C-axis phonon-limited resistivity at 300 K and elastic constant C11 of crystals that contain molybdenum

We calculate the c-axis phonon-limited resistivity at 300 K and elastic constant C11 of 14 crystals that contain molybdenum with PBEsol, using the unnamed code, and collect the results below.

| crystal | structure | c-axis phonon-limited resistivity at 300 K (μΩ cm) | C11 (GPa) |
|---|---|---|---|
| NbMo2 | CdI2 type | 4.17 | 378.4 |
| TaMo2 | P-3m1 | 4.25 | 400.1 |
| Nb2Mo3 | I4/mmm | 5.63 | 430.1 |
| V3Mo2 | R-3m | 11.46 | 330.4 |
| MoSi2 | I4/mmm | 11.56 | 416.5 |
| PtWMo2 | P4/mmm | 11.98 | 403.0 |
| MoSiGe | I4mm | 14.28 | 379.8 |
| Ta3MoC2 | P3m1 | 15.17 | 496.5 |
| Ti3MoC4 | I4/mmm | 39.30 | 647.6 |
| WMoN2 | P3m1 | 43.55 | 373.7 |
| Mo2N | P-31m | 50.61 | 496.7 |
| Nb2Mo2CN3 | P3m1 | 60.86 | 606.3 |
| Ti2Al5Mo | P4/mmm | 72.51 | 176.8 |
| AlWMoC | P3m1 | 78.55 | 365.1 |

In this set the elastic constant C11 does not follow the c-axis phonon-limited resistivity at 300 K in any clear way. At 647.6 GPa, the elastic constant C11 of Ti3MoC4 is the highest in the set. Ti2Al5Mo has the lowest, 176.8 GPa. Averaged over the 4 crystals that contain carbon, the elastic constant C11 is 528.9 GPa. The other crystals average 378.6 GPa.